### Table of band gap and electron affinity for films that contain niobium

This entry collects band gap and electron affinity for 12 films that contain niobium. The values come from PBEsol calculations carried out in the unnamed plane-wave code.

<table>
<tr><th>crystal</th><th>crystal structure</th><th>film</th><th>band gap (eV)</th><th>electron affinity (eV)</th></tr>
<tr><td>Nb2O5(010)</td><td>Pmmn</td><td>12.9 Å</td><td>1.2</td><td>4.578</td></tr>
<tr><td>NbNiO4(001)</td><td>P2/c</td><td>7.5 Å</td><td>0.3</td><td>6.628</td></tr>
<tr><td>Nb2Te3(010)</td><td>C2/m</td><td>3.6 Å</td><td>0.2</td><td>4.497</td></tr>
<tr><td>Ba2YNbO6(110)</td><td>Fm-3m</td><td>6.0 Å</td><td>2.4</td><td>2.621</td></tr>
<tr><td>TaNbO5(010)</td><td>P2_1/m</td><td>7.7 Å</td><td>2.4</td><td>4.042</td></tr>
<tr><td>NbGaO4(100)</td><td>I-4m2</td><td>5.7 Å</td><td>2.0</td><td>4.565</td></tr>
<tr><td>NbAlO4(010)</td><td>Pnc2</td><td>9.2 Å</td><td>2.9</td><td>4.454</td></tr>
<tr><td>NbVO5(010)</td><td>Cm</td><td>9.2 Å</td><td>1.7</td><td>5.017</td></tr>
<tr><td>YNbO4(010)</td><td>C2/c</td><td>5.5 Å</td><td>4.0</td><td>3.062</td></tr>
<tr><td>GdNbO4(001)</td><td>I4_1/a</td><td>11.0 Å</td><td>3.0</td><td>4.089</td></tr>
<tr><td>LaNbO4(110)</td><td>C2/c</td><td>4.9 Å</td><td>4.2</td><td>2.772</td></tr>
<tr><td>LiNbO3(0001)</td><td>R-3</td><td>14.2 Å</td><td>4.0</td><td>2.757</td></tr>
</table>

The electron affinity is largest for NbNiO4(001), at 6.628 eV, and smallest for Ba2YNbO6(110), at 2.621 eV. There is a broad tendency for the band gap to fall as the electron affinity rises, with some exceptions. NbVO5(010) does not follow this pattern: its electron affinity is larger than that of Nb2Te3(010) (5.017 eV against 4.497 eV), yet its band gap is larger (1.7 eV against 0.2 eV). Likewise, YNbO4(010) has a larger electron affinity than Ba2YNbO6(110) (3.062 eV and 2.621 eV respectively), although its band gap, 4.0 eV, is larger than the 2.4 eV found for Ba2YNbO6(110).